What follows is a table of defect formation energy, outward shift of the neighbours and density of states near the Fermi level for 10 silicon vacancies in crystals that contain silicon, computed with PBEsol in the unnamed plane-wave code.

```
crystal     crystal structure                                                               defect  defect formation energy (eV)  mean outward shift of neighbours (Å)  DOS within 0.4 eV of the Fermi level (states/eV per atom)
PtSi                     Pnma  Si vacancy, −2% biaxial strain in the (001) plane, cell of 31 atoms                          -0.9                                 -0.02                                                      0.228
SiGe2Pb                  P3m1                                         Si vacancy, cell of 35 atoms                          -0.2                                 -0.42                                                      0.219
Pd2Si                    Pnma                                         Si vacancy, cell of 23 atoms                           0.1                                  0.00                                                      0.288
NiPdSi2                Pmn2_1                           Si vacancy (site 1 of 2), cell of 31 atoms                           1.6                                 -0.01                                                      0.274
CoNi3Si8                 Cmmm           Si vacancy (next to 2 Co, 2 Ni and 6 Si), cell of 23 atoms                           1.9                                 -0.01                                                      0.265
Ni3RuSi8                Pm-3m                                         Si vacancy, cell of 23 atoms                           2.0                                 -0.01                                                      0.342
Co3Ni2Si10               R-3m                           Si vacancy (site 2 of 5), cell of 44 atoms                           2.3                                 -0.02                                                      0.261
Co3NiSi8                 Cmmm                 Si vacancy (next to 2 Co and 2 Ni), cell of 23 atoms                           2.7                                  0.01                                                      0.383
Si3Sn                    R-3m                          Si vacancy (next to 4 Si), cell of 31 atoms                           3.1                                 -0.24                                                      0.181
TaWSi4                   C2/m            Si vacancy (next to 5 Si, 3 Ta and 2 W), cell of 35 atoms                           3.2                                  0.01                                                      0.321
```

For the 5 entries that contain nickel, the mean outward shift of the neighbours comes to -0.01 Å. The remaining crystals average -0.13 Å. In general, a larger outward shift of the neighbours comes with a higher density of states near the Fermi level in this table. An exception shows up with the Si vacancy in Pd2Si, whose outward shift of the neighbours of 0.00 Å is larger than that of the Si vacancy in Ni3RuSi8 (-0.01 Å). Its density of states near the Fermi level, 0.288 states/eV per atom, is nonetheless lower than the 0.342 states/eV per atom of the Si vacancy in Ni3RuSi8. All defects here are neutral, with energies given for atoms exchanged with the pure elements.